Crystals that contain titanium: density of states near the Fermi level, density, volume per atom and formation energy

For 11 crystals that contain titanium, we worked out the density of states near the Fermi level, density, volume per atom and formation energy. The method was r2SCAN, and the program was the unnamed code. The table shows the values.

| crystal | structure | DOS within 0.2 eV of the Fermi level (states/eV per atom) | density (g/cm³) | volume per atom (Å³) | formation energy (eV/atom) |
|---|---|---|---|---|---|
| Ti2CuAg | P4/mmm | 1.286 | 7.181 | 15.4 | 0.0375 |
| TiAlWMo | F-43m | 0.985 | 9.476 | 15.5 | -0.1576 |
| TiAlRu2 | Heusler | 0.855 | 8.297 | 13.9 | -0.8355 |
| TiVGe2 | P4/mmm | 0.835 | 6.178 | 16.4 | -0.2086 |
| TiMoN2 | R3m | 0.572 | 5.939 | 12.0 | -0.9035 |
| Hf2TiVSi4 | Pmm2 | 0.554 | 7.454 | 15.8 | -0.3936 |
| Ti3MoN4 | Pmmm | 0.495 | 6.381 | 9.6 | -1.5236 |
| TiTaN2 | I4_1/amd | 0.419 | 10.575 | 10.1 | -1.5063 |
| TiPdSi2 | Pmc2_1 | 0.388 | 5.922 | 14.8 | -0.4772 |
| Ti3SiCN3 | P4mm | 0.285 | 5.050 | 9.3 | -1.2294 |
| TiSi | Pnma | 0.278 | 4.279 | 14.7 | -0.8045 |

In the table, the formation energy ranges from -1.5236 eV/atom for Ti3MoN4 to 0.0375 eV/atom for Ti2CuAg. So Ti2CuAg has the highest formation energy and Ti3MoN4 the lowest formation energy. There is a trend in the table. Crystals with a higher formation energy tend to have a larger volume per atom. Ti2CuAg does not fit the trend when compared with TiVGe2. It has the higher formation energy of the two (0.0375 eV/atom and -0.2086 eV/atom). However, its volume per atom is smaller (15.4 Å³ and 16.4 Å³).